In GPAW 26.7.0, we ran PBE calculations on 12 crystals of space group I4/m. The table holds the resulting minimum direct gap and formation energy. The mean atomic mass in the table is not a result of the calculations. It follows directly from the chemical formula.

```
crystal     mean atomic mass (u)  minimum direct gap (eV)  formation energy (eV/atom)
Sr2PtWO6                   65.02                      0.9                       -2.12
Ca2TaBiO6                  56.61                      2.5                       -2.42
Sr2ScNbO6                  40.91                      3.0                       -3.13
Ca2LaTaO6                  49.60                      3.6                       -2.96
HfTiPb2O6                  73.68                      2.4                       -2.37
Cs2ZnSnBr6                 92.93                      1.9                       -1.31
Ca4ZnO5                    30.57                      3.1                       -2.56
Sr2RuMoO6                  46.83                      0.4                       -2.16
Cs2ZnPbBr6                101.78                      2.4                       -1.35
Mg4ZnO5                    24.26                      3.7                       -2.41
Sr2VIrO6                   51.44                      0.2                       -2.17
Sr2HfPbO6                  65.69                      2.2                       -2.50
```

The formation energy ranges from -3.13 eV/atom for Sr2ScNbO6 to -1.31 eV/atom for Cs2ZnSnBr6. The formation energy and the minimum direct gap tend to move in opposite directions in this table, although not every pair of crystals follows the pattern. One exception is Cs2ZnSnBr6, whose formation energy of -1.31 eV/atom is higher than the -2.17 eV/atom of Sr2VIrO6, whilst its minimum direct gap, 1.9 eV, is larger than 0.2 eV. On average, the formation energy is -1.91 eV/atom for the 4 crystals that contain zinc. For the remaining crystals it is -2.48 eV/atom.